A table of crystals that contain selenium with their density of states near the Fermi level, density and formation energy

We calculated the density of states near the Fermi level, density and formation energy of 13 crystals that contain selenium with LDA in VASP, and the table collects the results. The formula alone fixes the mean atomic mass, so this column is not a calculated result.

```json
[
  {"crystal": "RbTiSeS", "structure": "Pmm2", "DOS within 0.2 eV of the Fermi level (states/eV per atom)": 0.788, "mean atomic mass (u)": 61.1, "density (g/cm³)": 3.41, "formation energy (eV/atom)": -1.0582},
  {"crystal": "Nb2Se5", "structure": "I4/mmm", "DOS within 0.2 eV of the Fermi level (states/eV per atom)": 0.528, "mean atomic mass (u)": 83.0, "density (g/cm³)": 3.59, "formation energy (eV/atom)": -0.2028},
  {"crystal": "Ca2Sn2Te3Se3", "structure": "Cm", "DOS within 0.2 eV of the Fermi level (states/eV per atom)": 0.203, "mean atomic mass (u)": 93.7, "density (g/cm³)": 5.43, "formation energy (eV/atom)": -0.7647},
  {"crystal": "NbSeS", "structure": "P-6m2", "DOS within 0.2 eV of the Fermi level (states/eV per atom)": 0.893, "mean atomic mass (u)": 68.0, "density (g/cm³)": 5.72, "formation energy (eV/atom)": -1.0242},
  {"crystal": "Cu3SbSe4", "structure": "I-42m", "DOS within 0.2 eV of the Fermi level (states/eV per atom)": 0.306, "mean atomic mass (u)": 78.5, "density (g/cm³)": 6.04, "formation energy (eV/atom)": -0.1566},
  {"crystal": "InGeSbSe4", "structure": "I-4m2", "DOS within 0.2 eV of the Fermi level (states/eV per atom)": 0.217, "mean atomic mass (u)": 89.3, "density (g/cm³)": 6.13, "formation energy (eV/atom)": -0.2377},
  {"crystal": "VCoSe4", "structure": "Cmmm", "DOS within 0.2 eV of the Fermi level (states/eV per atom)": 0.801, "mean atomic mass (u)": 71.0, "density (g/cm³)": 6.50, "formation energy (eV/atom)": -0.3791},
  {"crystal": "ReSnSe2S2", "structure": "P-6m2", "DOS within 0.2 eV of the Fermi level (states/eV per atom)": 0.578, "mean atomic mass (u)": 87.8, "density (g/cm³)": 7.14, "formation energy (eV/atom)": -0.1489},
  {"crystal": "HfSe2", "structure": "fluorite", "DOS within 0.2 eV of the Fermi level (states/eV per atom)": 0.307, "mean atomic mass (u)": 112.1, "density (g/cm³)": 8.45, "formation energy (eV/atom)": -0.9732},
  {"crystal": "ZrHfAs3Se", "structure": "P4mm", "DOS within 0.2 eV of the Fermi level (states/eV per atom)": 0.194, "mean atomic mass (u)": 95.6, "density (g/cm³)": 8.61, "formation energy (eV/atom)": -0.9927},
  {"crystal": "IrSe2", "structure": "rutile", "DOS within 0.2 eV of the Fermi level (states/eV per atom)": 1.082, "mean atomic mass (u)": 116.7, "density (g/cm³)": 9.60, "formation energy (eV/atom)": -0.0793},
  {"crystal": "PtSe2", "structure": "CdI2 type", "DOS within 0.2 eV of the Fermi level (states/eV per atom)": 0.256, "mean atomic mass (u)": 117.7, "density (g/cm³)": 10.11, "formation energy (eV/atom)": -0.4244},
  {"crystal": "HfSe", "structure": "NiAs type", "DOS within 0.2 eV of the Fermi level (states/eV per atom)": 0.272, "mean atomic mass (u)": 128.7, "density (g/cm³)": 11.71, "formation energy (eV/atom)": -1.2491}
]
```

HfSe has the highest density in the table, 11.71 g/cm³, and RbTiSeS the lowest, 3.41 g/cm³. Crystals with a higher mean atomic mass mostly have a higher density as well.

The tendency does not hold for Ca2Sn2Te3Se3 and VCoSe4. Although Ca2Sn2Te3Se3 has the higher mean atomic mass, 93.7 u compared with 71.0 u, its density of 5.43 g/cm³ is lower than the 6.50 g/cm³ of VCoSe4. Density is the ratio of mean atomic mass to volume per atom. The atoms of Ca2Sn2Te3Se3 are heavier than those of VCoSe4, but the volume per atom is larger by more: 28.7 Å³ against 18.1 Å³. Hence Ca2Sn2Te3Se3 is the less dense crystal. A mean density of 9.59 g/cm³ holds for the 3 crystals that contain hafnium, against 6.37 g/cm³ for the rest.